## Computed change in volume per atom and distance to the site's neighbours for a set of point defects in crystals that contain cadmium

Calculated change in volume per atom and distance to the site's neighbours are given below for 12 point defects in crystals that contain cadmium. All values were obtained with rev-vdW-DF2 using CP2K 2026.2.

```
crystal      crystal structure                                                              defect  change in volume (%)  mean distance to neighbours (Å)
HgCdTe2                  P-4m2                                          Se-doped, cell of 32 atoms                  -1.2                             2.73
Cd3Au               Cu3Au type                                          Pt-doped, cell of 32 atoms                  -0.9                             3.01
CdHgSeS                    R3m                                                              25% As                  -0.5                             2.62
CdGeAs2                  I-42d                                          Sb-doped, cell of 40 atoms                   1.9                             2.70
Cd2TeS                    P3m1  In-doped, +3% biaxial strain in the (0001) plane, cell of 36 atoms                   0.1                             2.76
CdO                     Cmc2_1                   12.5% In, +1% biaxial strain in the (11-20) plane                   0.0                             2.12
CdAg                 CsCl type                                                              25% Li                  -1.0                             2.91
ZnCd2Hg2Te5                R3m                                                            6.67% Sb                  -0.6                             2.70
Ga2CdSe4                   I-4                     10% Si, −0.5% biaxial strain in the (001) plane                   0.5                             2.34
CdHgS2                      Cm                                                              25% Bi                   1.8                             2.80
In2CdS4                   Ama2                                          Ge-doped, cell of 28 atoms                  -0.3                             2.44
Cd5HgSe5S                   R3                                          Li-doped, cell of 24 atoms                  -2.1                             2.53
```

The change in volume per atom shows no obvious dependence on the distance to the site's neighbours across the table. The distance to the site's neighbours of Se-doped HgCdTe2, 2.73 Å, is close to that of Sb-doped CdGeAs2, 2.70 Å. Their change in volume per atom, however, is quite different, at -1.2 % and 1.9 %.